**Calculated ionisation energy and band gap of films with (11-20) faces**

What follows is a set of 18 films with (11-20) faces, with the ionisation energy and band gap of each worked out by calculation with revPBE+D3(BJ) in CP2K 2026.2. The structures used here come from an earlier relaxation with PBE, a different method from the one used for the values.

| crystal | crystal structure | film | ionisation energy (eV) | band gap (eV) |
|---|---|---|---|---|
| Cs2RbTlI4(11-20) | – | 11 Å, Tl at the surface | 5.24 | 3.57 |
| CdTe(11-20) | wurtzite | 7.0 Å | 5.07 | 1.96 |
| ZnCdSe2(11-20) | R3m | 6.3 Å | 5.56 | 1.80 |
| Al2GaIn2P5(11-20) | R3m | 8.0 Å | 5.57 | 1.51 |
| Cs2RbKI4(11-20) | – | 11 Å, K at the surface | 5.18 | 3.59 |
| AlB3N4(11-20) | P3m1 | 5.4 Å | 5.36 | 2.47 |
| Al2AsP(11-20) | R3m | 7.9 Å | 5.46 | 1.35 |
| InN(11-20) | wurtzite | 3.6 Å | 5.40 | 1.16 |
| GaIn4Sb3As2(11-20) | R3m | 4.5 Å | 4.94 | 1.28 |
| AlH3(11-20) | R-3c | 9.0 Å | 6.69 | 2.00 |
| LaGaO3(11-20) | R-3c | 11.2 Å | 6.04 | 2.60 |
| CsRbI2(11-20) | – | 11 Å, Rb at the surface | 5.11 | 3.58 |
| Cs2RbNaI4(11-20) | – | 11 Å, Na at the surface | 5.30 | 3.55 |
| GaInCu2O4(11-20) | P-3m1 | 8.0 Å | 4.51 | 0.18 |
| InBP2(11-20) | R3m | 3.7 Å | 5.32 | 1.20 |
| Si2GeC(11-20) | R3m | 3.6 Å | 5.11 | 0.87 |
| Ga2SbAs(11-20) | P3m1 | 4.2 Å | 5.10 | 1.61 |
| GaInAsN(11-20) | P3m1 | 3.7 Å | 5.04 | 1.37 |

- AlH3(11-20) has the highest ionisation energy in the table, 6.69 eV, and GaInCu2O4(11-20) the lowest ionisation energy, 4.51 eV.
- There is no obvious pattern linking the band gap to the ionisation energy in this set.
- Those 4 crystals that contain aluminium come out at 5.77 eV for the mean ionisation energy, and the remaining crystals at 5.21 eV.